This memo covers 8 films that contain cadmium. For each one the table gives the mean nearest-neighbour distance, surface energy, band gap and ionisation energy, calculated with r2SCAN+D3(BJ) in the unnamed code.

```json
[
  {"crystal": "ScInCdO4(11-20)", "crystal structure": "R3m", "film": "8.5 Å", "mean nearest-neighbour distance (Å)": 2.0796, "surface energy (J/m²)": 1.304, "band gap (eV)": 2.02, "ionisation energy (eV)": 5.645},
  {"crystal": "CdCN2(10-10)", "crystal structure": "R-3m", "film": "6.1 Å", "mean nearest-neighbour distance (Å)": 1.4500, "surface energy (J/m²)": 0.929, "band gap (eV)": 0.81, "ionisation energy (eV)": 5.403},
  {"crystal": "BaCdPF(100)", "crystal structure": "P4/nmm", "film": "13.1 Å", "mean nearest-neighbour distance (Å)": 2.5933, "surface energy (J/m²)": 0.885, "band gap (eV)": 1.39, "ionisation energy (eV)": 3.693},
  {"crystal": "CdF2(110)", "crystal structure": "fluorite", "film": "21.0 Å", "mean nearest-neighbour distance (Å)": 2.3035, "surface energy (J/m²)": 0.820, "band gap (eV)": 3.59, "ionisation energy (eV)": 7.636},
  {"crystal": "CdSO4(100)", "crystal structure": "Pmn2_1", "film": "9.8 Å", "mean nearest-neighbour distance (Å)": 1.6010, "surface energy (J/m²)": 0.616, "band gap (eV)": 3.59, "ionisation energy (eV)": 7.918},
  {"crystal": "ZnCd2Se2S(100)", "crystal structure": "I-4m2", "film": "10.5 Å", "mean nearest-neighbour distance (Å)": 2.4657, "surface energy (J/m²)": 0.541, "band gap (eV)": 1.84, "ionisation energy (eV)": 5.920},
  {"crystal": "ZnCdSeS(11-20)", "crystal structure": "R3m", "film": "12.0 Å", "mean nearest-neighbour distance (Å)": 2.3962, "surface energy (J/m²)": 0.417, "band gap (eV)": 1.92, "ionisation energy (eV)": 5.909},
  {"crystal": "Zn4CdTe4Se(100)", "crystal structure": "Imm2", "film": "4.3 Å", "mean nearest-neighbour distance (Å)": 2.5165, "surface energy (J/m²)": 0.379, "band gap (eV)": 2.71, "ionisation energy (eV)": 5.655}
]
```

Band gap and ionisation energy broadly move together. Most crystals with a larger band gap also have a higher ionisation energy. One exception is ScInCdO4(11-20): its band gap is larger than that of ZnCd2Se2S(100) (2.02 eV against 1.84 eV), yet its ionisation energy is lower (5.645 eV against 5.920 eV).